For 10 bismuth-doped crystals, change in volume per atom and distance to the site's neighbours were calculated with r2SCAN+D3(BJ) in GPAW. The table sums up what came out.

```
crystal,crystal structure,defect,change in volume (%),mean distance to neighbours (Å)
PtSe2,CdI2 type,"Bi-doped, cell of 27 atoms",6.60,2.774
ReWMo2S8,Pmm2,"Bi-doped, cell of 24 atoms",4.43,2.626
GeSnSe3S,P3m1,"Bi-doped, cell of 24 atoms",4.31,2.851
Zn5TeSe4,R3m,"Bi-doped, cell of 30 atoms",3.30,2.896
MoSnS4,P-6m2,"Bi-doped, cell of 24 atoms",1.38,2.649
HfSe2,CdI2 type,"Bi-doped, cell of 27 atoms",1.28,3.007
ZrHfSe2S2,P-3m1,"Bi-doped, cell of 24 atoms",1.24,2.713
In2TeSe,R3m,"Bi-doped, cell of 28 atoms",1.04,2.870
GaInTeSe,R3m,"Bi-doped, cell of 28 atoms",-0.49,2.682
ZrPtTeSe3,P3m1,"Bi-doped, cell of 24 atoms",-0.69,2.732
```

Knowing the change in volume per atom of a crystal here tells you little about its distance to the site's neighbours.